## Mean nearest-neighbour distance, bulk modulus, shear modulus and formation energy for a set of crystals of space group Pmm2

Below are the mean nearest-neighbour distance, bulk modulus, shear modulus and formation energy of 9 crystals of space group Pmm2. They come from PET-MAD-S 1.6 calculations in UPET.

| crystal | mean nearest-neighbour distance (Å) | bulk modulus (GPa) | shear modulus (GPa) | formation energy (eV/atom) |
|---|---|---|---|---|
| Mg3CdTe3Se | 2.7010 | 38 | 13.56 | -1.02 |
| GaIn3Sb3As | 2.7138 | 47 | 23.98 | -0.24 |
| Mg3CdTeSeS2 | 2.5379 | 49 | 18.10 | -1.26 |
| MgCdSeS | 2.5143 | 53 | 17.83 | -1.18 |
| Pb5C3 | 2.4286 | 57 | 19.01 | 1.25 |
| In4As3P | 2.6014 | 58 | 25.26 | -0.38 |
| ZrHfTi2Ge4 | 2.6505 | 113 | 34.32 | -0.48 |
| AlGaInN3 | 1.9478 | 178 | 96.23 | -0.78 |
| TiWCN | 2.1566 | 281 | 221.71 | -0.76 |

Mean nearest-neighbour distance and bulk modulus mostly run in opposite directions. A larger mean nearest-neighbour distance usually comes with a lower bulk modulus. ZrHfTi2Ge4 and MgCdSeS go against this trend. The mean nearest-neighbour distance of ZrHfTi2Ge4 is larger (2.6505 Å against 2.5143 Å). Yet its bulk modulus is higher: 113 GPa against 53 GPa. For mean nearest-neighbour distance, GaIn3Sb3As stands at the top with 2.7138 Å. AlGaInN3 stands at the bottom with 1.9478 Å.